**Computed ionisation energy, band gap and electron affinity across films that contain chlorine**

The table below lists the ionisation energy, band gap and electron affinity of 18 films that contain chlorine. All values were calculated with PBEsol in GPAW 26.7.0. Structures were relaxed with PBE first, and the properties were then calculated on those fixed structures with a different method.

```json
[
  {"crystal": "Cs2PbCl6(111)", "crystal structure": "Fm-3m", "film": "18.8 Å", "ionisation energy (eV)": 6.949, "band gap (eV)": 1.469, "electron affinity (eV)": 5.480},
  {"crystal": "Cd2P3Cl(001)", "crystal structure": "C2/c", "film": "11.3 Å", "ionisation energy (eV)": 5.173, "band gap (eV)": 0.190, "electron affinity (eV)": 4.983},
  {"crystal": "CsRbPtCl6(110)", "crystal structure": "F-43m", "film": "7.4 Å", "ionisation energy (eV)": 6.774, "band gap (eV)": 2.091, "electron affinity (eV)": 4.683},
  {"crystal": "LiAg3Cl4(100)", "crystal structure": "C2/m", "film": "19.1 Å", "ionisation energy (eV)": 6.027, "band gap (eV)": 1.448, "electron affinity (eV)": 4.579},
  {"crystal": "Rb2TiCl6(111)", "crystal structure": "Fm-3m", "film": "17.7 Å", "ionisation energy (eV)": 6.700, "band gap (eV)": 2.184, "electron affinity (eV)": 4.516},
  {"crystal": "CuCl(10-10)", "crystal structure": "wurtzite", "film": "13.3 Å", "ionisation energy (eV)": 4.811, "band gap (eV)": 0.927, "electron affinity (eV)": 3.884},
  {"crystal": "Tl2Ag2AsCl(100)", "crystal structure": "Pmn2_1", "film": "4.6 Å", "ionisation energy (eV)": 4.633, "band gap (eV)": 1.226, "electron affinity (eV)": 3.407},
  {"crystal": "TlCl(001)", "crystal structure": "rock salt", "film": "13.1 Å", "ionisation energy (eV)": 5.590, "band gap (eV)": 2.884, "electron affinity (eV)": 2.706},
  {"crystal": "Li4ICl3(10-10)", "crystal structure": "–", "film": "14 Å, I at the surface", "ionisation energy (eV)": 5.709, "band gap (eV)": 3.383, "electron affinity (eV)": 2.326},
  {"crystal": "Li4BrCl3(10-10)", "crystal structure": "–", "film": "14 Å, Br at the surface", "ionisation energy (eV)": 6.829, "band gap (eV)": 4.721, "electron affinity (eV)": 2.108},
  {"crystal": "LiCl(10-10)", "crystal structure": "–", "film": "14 Å, Cl at the surface", "ionisation energy (eV)": 7.483, "band gap (eV)": 5.665, "electron affinity (eV)": 1.817},
  {"crystal": "CsRbICl(11-20)", "crystal structure": "R3m", "film": "7.7 Å", "ionisation energy (eV)": 5.069, "band gap (eV)": 3.358, "electron affinity (eV)": 1.712},
  {"crystal": "LiYNCl(11-20)", "crystal structure": "R3m", "film": "7.0 Å", "ionisation energy (eV)": 3.714, "band gap (eV)": 2.033, "electron affinity (eV)": 1.681},
  {"crystal": "BaCl2(110)", "crystal structure": "fluorite", "film": "15.5 Å", "ionisation energy (eV)": 6.178, "band gap (eV)": 4.755, "electron affinity (eV)": 1.423},
  {"crystal": "Li2BrCl(110)", "crystal structure": "P4/mmm", "film": "16.0 Å", "ionisation energy (eV)": 6.745, "band gap (eV)": 5.342, "electron affinity (eV)": 1.403},
  {"crystal": "KCl(110)", "crystal structure": "CsCl type", "film": "10.9 Å", "ionisation energy (eV)": 5.585, "band gap (eV)": 4.197, "electron affinity (eV)": 1.387},
  {"crystal": "Li4Cl3F(10-10)", "crystal structure": "–", "film": "14 Å, F at the surface", "ionisation energy (eV)": 7.041, "band gap (eV)": 5.700, "electron affinity (eV)": 1.341},
  {"crystal": "CsClO3(100)", "crystal structure": "Pmn2_1", "film": "9.8 Å", "ionisation energy (eV)": 6.222, "band gap (eV)": 5.160, "electron affinity (eV)": 1.062}
]
```

By and large, the band gap and the electron affinity move in opposite directions here: where the band gap is larger, the electron affinity is usually smaller. There are exceptions, LiCl(10-10) among them. Its band gap (5.665 eV) is larger than that of KCl(110) (4.197 eV), while its electron affinity (1.817 eV) is larger than that of KCl(110) (1.387 eV). The largest band gap in the table belongs to Li4Cl3F(10-10), at 5.700 eV. At the other end, Cd2P3Cl(001) has the smallest band gap, at 0.190 eV.